Point defects in crystals that contain molybdenum compared by change in volume per atom and distance to the site's neighbours

For 15 point defects in crystals that contain molybdenum we have calculated the change in volume per atom and distance to the site's neighbours with PET-OMat-S+D3(BJ), using UPET 0.3.1, and the results are collected in the following table.

```
crystal     crystal structure                                                             defect  change in volume (%)  mean distance to neighbours (Å)
WMoTeSe3                 P3m1                                          V-doped, cell of 24 atoms                −0.993                             2.49
Rb2AgMoCl6              Fm-3m                                         Se-doped, cell of 30 atoms                 0.403                             2.48
MoS2                 P6_3/mmc  I-doped, +1% biaxial strain in the (0001) plane, cell of 24 atoms                 2.021                             2.74
WMoS4                   P-3m1                                          V-doped, cell of 48 atoms                −0.425                             2.35
WMoSe3S                  P3m1                                         Sb-doped, cell of 36 atoms                 2.212                             2.68
WMoTeS3                  P3m1                                                           16.7% Bi                 4.227                             2.96
WMo3Se4S4                P3m1                                         Sb-doped, cell of 36 atoms                 1.969                             2.74
Mo2TeS3                  P3m1                                         As-doped, cell of 24 atoms                −1.376                             2.58
Mo2TeSe3                 P3m1                                         Al-doped, cell of 24 atoms                 0.784                             2.56
Mo4TeSe4S3                 Cm                                         Sb-doped, cell of 24 atoms                 1.112                             2.74
Mo3SeS5                    Cm                                                             20% Cl                 1.049                             2.50
Mo2TeSe2S                P3m1                                                           12.5% Sb                 3.247                             2.80
WMo3Se5S3                P3m1                                         Cl-doped, cell of 36 atoms                 0.552                             2.53
W3MoSe5S3                P3m1                                          P-doped, cell of 36 atoms                −0.526                             2.43
W2Mo2Se3S5               P3m1                                                            16.7% I                 1.328                             2.80
```

We can see a general tendency here: where the change in volume per atom is larger, the distance to the site's neighbours is mostly larger as well. The tendency does not hold for Se-doped Rb2AgMoCl6 and As-doped Mo2TeS3. With a larger change in volume per atom (0.403 % against −1.376 %), Se-doped Rb2AgMoCl6 still has a smaller distance to the site's neighbours (2.48 Å against 2.58 Å). The change in volume per atom ranges from −1.376 % for As-doped Mo2TeS3 up to 4.227 % for WMoTeS3 with 16.7% Bi.